**Density, density of states near the Fermi level, mean nearest-neighbour distance and formation energy of crystals of space group P2/m that contain iridium**

Listed here are 6 crystals of space group P2/m that contain iridium with their density, density of states near the Fermi level, mean nearest-neighbour distance and formation energy, calculated with PBEsol in VASP.

| crystal | density (g/cm³) | DOS within 0.2 eV of the Fermi level (states/eV per atom) | mean nearest-neighbour distance (Å) | formation energy (eV/atom) |
|---|---|---|---|---|
| Al6Cu2Ir | 5.4 | 0.33 | 2.499 | -0.25 |
| Co4NiCu2Ir | 11.3 | 1.22 | 2.480 | 0.14 |
| Fe2NiIr | 12.8 | 1.24 | 2.538 | 0.02 |
| Co2RhIr | 13.5 | 1.49 | 2.453 | 0.27 |
| Co4PdPt2Ir | 14.9 | 1.13 | 2.597 | 0.04 |
| Fe3NiPt3Ir | 15.7 | 0.78 | 2.576 | -0.09 |

Where the density of states near the Fermi level is higher, the formation energy is usually higher too. Compare Fe2NiIr and Co4NiCu2Ir. The density of states near the Fermi level is 1.24 states/eV per atom for Fe2NiIr and 1.22 states/eV per atom for Co4NiCu2Ir. The formation energy of Fe2NiIr, 0.02 eV/atom, is nevertheless lower than that of Co4NiCu2Ir, 0.14 eV/atom. Averaged over the 3 crystals that contain cobalt, the density of states near the Fermi level is 1.28 states/eV per atom. The other crystals average 0.78 states/eV per atom. The highest density of states near the Fermi level in the table is that of Co2RhIr, 1.49 states/eV per atom. The lowest is that of Al6Cu2Ir, 0.33 states/eV per atom. Whether every crystal here can be made is not shown by calculations of this kind. Some of them exist only on paper.